# Calculated mean nearest-neighbour distance, minimum direct gap and electron affinity of films that contain aluminium

In the table, calculated values of the mean nearest-neighbour distance, minimum direct gap and electron affinity are given for 9 films that contain aluminium. The calculations were performed with the unnamed plane-wave code at the PBEsol level.

```
crystal            crystal structure    film  mean nearest-neighbour distance (Å)  minimum direct gap (eV)  electron affinity (eV)
TaAlO4(010)                     Pbcn   5.6 Å                                 1.80                    4.472                    3.07
AlGaIn3P5(010)                    Cm   4.0 Å                                 2.36                    1.846                    3.72
AlIn2Sb2As(11-20)               P3m1   8.8 Å                                 2.64                    1.062                    3.98
Ga3AlN4(010)                      Cm   4.7 Å                                 1.85                    1.471                    4.12
AlGa2InSb4(11-20)                R3m  11.0 Å                                 2.66                    0.592                    4.13
Al2InAsP2(11-20)                P3m1   8.0 Å                                 2.39                    1.477                    4.23
Al2In2P3N(11-20)                P3m1   7.7 Å                                 2.25                    1.182                    4.28
Al4SbAsP2(11-20)                 R3m  10.0 Å                                 2.40                    0.723                    4.67
NbAlO4(010)                     Pnc2   6.9 Å                                 1.83                    2.828                    4.73
```

Where the minimum direct gap is larger, the mean nearest-neighbour distance is mostly smaller. Not every pair fits. For AlGaIn3P5(010) the minimum direct gap is 1.846 eV and the mean nearest-neighbour distance is 2.36 Å. For Ga3AlN4(010) they are 1.471 eV and 1.85 Å. The mean nearest-neighbour distance of AlGaIn3P5(010) is larger, although its minimum direct gap is larger. A further exception is observed for Al2InAsP2(11-20) and Al2In2P3N(11-20): the minimum direct gap of Al2InAsP2(11-20) is larger (1.477 eV against 1.182 eV), but its mean nearest-neighbour distance is larger than that of Al2In2P3N(11-20) (2.39 Å against 2.25 Å). Averaged over the 3 crystals that contain antimony, the minimum direct gap is 0.792 eV. For the remaining crystals, the average is 2.213 eV.